### Computed substitution energy, change in volume per atom and distance to the site's neighbours for point defects in crystals that contain molybdenum

Below are 12 point defects in crystals that contain molybdenum. The substitution energy, change in volume per atom and distance to the site's neighbours shown for them are PET-OMat-S+D3(BJ) results from UPET.

```
crystal    crystal structure                                                               defect  substitution energy (eV)  change in volume (%)  mean distance to neighbours (Å)
Mo2Se3S                 P3m1                                           Bi-doped, cell of 24 atoms                       5.0                 4.514                             2.80
MoSeS                 P6_3mc  I-doped, +1.5% biaxial strain in the (0001) plane, cell of 24 atoms                       1.2                 2.492                             2.73
W3MoSe4S4               P3m1                                           Bi-doped, cell of 36 atoms                       2.5                 1.952                             2.85
Mo4SeS7                 P3m1                                           In-doped, cell of 48 atoms                       4.6                 1.367                             2.62
MoSe2               P6_3/mmc                                           Pd-doped, cell of 24 atoms                       3.1                 0.599                             2.60
WMo2Se3S3                 Cm                                           Br-doped, cell of 27 atoms                       0.5                 0.319                             2.59
Mo2SeS3                P-3m1                                           Cl-doped, cell of 36 atoms                       0.5                 0.160                             2.47
CsMo3S3               P6_3/m                                           Ru-doped, cell of 28 atoms                       0.8                −0.338                             2.60
WMoSe2S2                P3m1                                            P-doped, cell of 24 atoms                       1.5                −0.388                             2.43
MoS2                P6_3/mmc  P-doped, +1.5% biaxial strain in the (0001) plane, cell of 24 atoms                       1.5                −0.563                             2.45
WMoSe4                 P-6m2  V-doped, −1.2% biaxial strain in the (0001) plane, cell of 24 atoms                      −0.1                −0.695                             2.47
MoTeSe                 P-6m2                                           As-doped, cell of 24 atoms                       1.0                −0.714                             2.57
```

Now compare the change in volume per atom with the distance to the site's neighbours. Crystals whose change in volume per atom is larger mostly have a larger distance to the site's neighbours too. This is a tendency, not a strict rule. Compare P-doped WMoSe2S2 with As-doped MoTeSe. The change in volume per atom is −0.388 % for P-doped WMoSe2S2 and −0.714 % for As-doped MoTeSe. The distance to the site's neighbours is 2.43 Å for P-doped WMoSe2S2 and 2.57 Å for As-doped MoTeSe. So here the trend breaks, since the distance to the site's neighbours of P-doped WMoSe2S2 is smaller. Bi-doped Mo2Se3S has the largest change in volume per atom here, 4.514 %. As-doped MoTeSe has the smallest, −0.714 %. All defects are taken as neutral. The energies refer to atoms exchanged with the pure elements.